Crystals of space group R-3m: minimum direct gap, effective electron mass and volume per atom

For 11 crystals of space group R-3m we have calculated the minimum direct gap, effective electron mass and volume per atom with r2SCAN, using VASP, and the results are collected in the following table. The mean atomic mass needs no calculation of this kind, since the formula determines it.

```
crystal,minimum direct gap (eV),electron mass (mₑ),mean atomic mass (u),volume per atom (Å³)
LiN3,4.55,1.568,12.24,10.79
Li4ZnP2,2.15,0.669,22.16,17.99
Mg3ZnO4,4.14,0.372,25.29,9.37
Sc4InN5,1.80,0.415,36.47,11.71
AlCuS2,2.32,0.391,38.66,18.45
K4ZnAs2,1.19,0.264,53.09,36.43
Mg3Hg2O5,0.95,0.208,55.41,11.29
Mg6Sb3As,0.64,0.260,58.60,27.42
NaYbSe2,3.41,0.482,88.50,24.53
YTlS2,2.96,1.018,89.35,26.21
RbBiS2,2.08,0.263,89.64,28.83
```

Of all the crystals in the table, LiN3 has the largest minimum direct gap, 4.55 eV, and Mg6Sb3As the smallest, 0.64 eV. A larger minimum direct gap mostly goes together with a larger effective electron mass in this table, although some crystals depart from this. One departure from the rule is found in Mg3ZnO4, whose minimum direct gap of 4.14 eV is larger than the 2.15 eV of Li4ZnP2, while its effective electron mass of 0.372 mₑ is smaller than the 0.669 mₑ of Li4ZnP2.